### The density, lattice parameter a and minimum direct gap of crystals of space group I-4m2 that contain fluorine

The following table summarises calculated density, lattice parameter a and minimum direct gap for 7 crystals of space group I-4m2 that contain fluorine, obtained with SCAN in VASP.

```
crystal  density (g/cm³)  a (Å)  minimum direct gap (eV)
KAlF4               2.64  7.123                    7.462
CsScF4              3.47  8.153                    7.240
KInF4               3.89  7.779                    4.816
CsGaF4              3.98  7.716                    6.466
KGaF4               3.33  7.330                    6.091
CsAlF4              3.46  7.522                    7.613
KScF4               2.78  7.667                    6.439
```

Sorting the crystals by density reveals a general tendency for the lattice parameter a to be larger where the density is higher. The trend does not hold for every pair. For CsGaF4 the density is 3.98 g/cm³, higher than the 3.47 g/cm³ of CsScF4, but the lattice parameter a of CsGaF4 is 7.716 Å, which is smaller than the 8.153 Å found for CsScF4.